Computed distance to the site's neighbours, change in volume per atom and substitution energy for point defects in crystals that contain zirconium

The following table contains calculated distance to the site's neighbours, change in volume per atom and substitution energy for 11 point defects in crystals that contain zirconium. The calculations were done with r2SCAN in the unnamed plane-wave code.

| crystal | crystal structure | defect | mean distance to neighbours (Å) | change in volume (%) | substitution energy (eV) |
|---|---|---|---|---|---|
| ZrO2 | P4_2/nmc | Ti-doped, cell of 24 atoms | 1.8750 | -2.123 | 1.4 |
| ZrTi3O8 | Pm | Ta-doped, cell of 24 atoms | 1.9281 | 3.272 | 1.4 |
| ZrNb3C4 | R-3m | W-doped, cell of 32 atoms | 2.2335 | -1.525 | 2.5 |
| YZrN2 | R-3m | Hf-doped, cell of 28 atoms | 2.2701 | -0.291 | 0.0 |
| ZrTa4C5 | C2/m | Mo-doped, cell of 30 atoms | 2.2715 | -0.281 | 1.6 |
| ZrHfN | Pmn2_1 | O-doped, cell of 24 atoms | 2.2769 | -0.242 | -1.7 |
| ZrMoN2 | P-6m2 | B-doped, cell of 36 atoms | 2.2922 | 0.507 | 1.0 |
| ZrN | rock salt | Se-doped, cell of 54 atoms | 2.5486 | 2.484 | 4.3 |
| ZrTiSi4 | Amm2 | Ni-doped, cell of 30 atoms | 2.6361 | -0.942 | -0.1 |
| ZrTe | WC type | Ti-doped, cell of 36 atoms | 2.8737 | -0.580 | 0.8 |
| Sc9ZrIn2 | P4/mmm | Hf-doped, cell of 24 atoms | 3.2006 | -0.437 | 0.0 |

Of the crystals in the table, Ta-doped ZrTi3O8 has the largest change in volume per atom (3.272 %) and Ti-doped ZrO2 the smallest (-2.123 %). For these crystals, knowing the substitution energy says little about the change in volume per atom.

The defect energies are for neutral defects, taking the pure elements as the source and sink of exchanged atoms.